Listed below are 16 films with (0001) faces with their surface energy and mean nearest-neighbour distance, all calculated with rigid-ion Morse using LAMMPS.

\begin{tabular}{lrrrr}
\hline
crystal & crystal structure & film & surface energy (J/m²) & mean nearest-neighbour distance (Å) \\
\hline
MgSnO3(0001) & R-3 & 4.6 Å & 0.921 & 1.97 \\
CaSnO3(0001) & R-3 & 20.3 Å & 1.003 & 2.08 \\
Li2MnO2(0001) & P-3m1 & 5.2 Å & 0.691 & 2.02 \\
TiZnO3(0001) & R-3 & 18.8 Å & 0.976 & 1.92 \\
MgTiO3(0001) & R-3 & 4.7 Å & 2.417 & 1.78 \\
MgGeO3(0001) & R-3 & 13.8 Å & 1.222 & 1.88 \\
Ti3Zn2O8(0001) & R-3m & 14.1 Å & 0.690 & 1.95 \\
MgO(0001) & P6\_3/mmc & 12.7 Å & 0.879 & 2.02 \\
MgSiO3(0001) & R-3 & 18.3 Å & 1.509 & 1.77 \\
SiO2(0001) & P3\_221 & 7.4 Å & 2.563 & 1.54 \\
Sc2O3(0001) & R-3c & 7.2 Å & 3.143 & 2.01 \\
Al2O3(0001) & R-3c & 6.5 Å & 2.657 & 1.74 \\
TiNiO3(0001) & R-3 & 4.5 Å & 2.408 & 1.78 \\
ZnSnO3(0001) & R-3 & 19.1 Å & 0.868 & 2.00 \\
TiCoO3(0001) & R-3 & 14.0 Å & 0.976 & 1.93 \\
Gd2O3(0001) & P-3m1 & 6.0 Å & 0.551 & 2.32 \\
\hline
\end{tabular}

The largest mean nearest-neighbour distance in the table belongs to Gd2O3(0001), at 2.32 Å, and the smallest to SiO2(0001), at 1.54 Å. Crystals with a higher surface energy tend to have a smaller mean nearest-neighbour distance. Compared with Ti3Zn2O8(0001), CaSnO3(0001) goes against the tendency. Its surface energy is higher (1.003 J/m² against 0.690 J/m²), but its mean nearest-neighbour distance is larger (2.08 Å against 1.95 Å). Sc2O3(0001) and MgGeO3(0001) also depart from the tendency. Although Sc2O3(0001) has the higher surface energy of the two (3.143 J/m² against 1.222 J/m²), its mean nearest-neighbour distance of 2.01 Å is larger than the 1.88 Å found for MgGeO3(0001).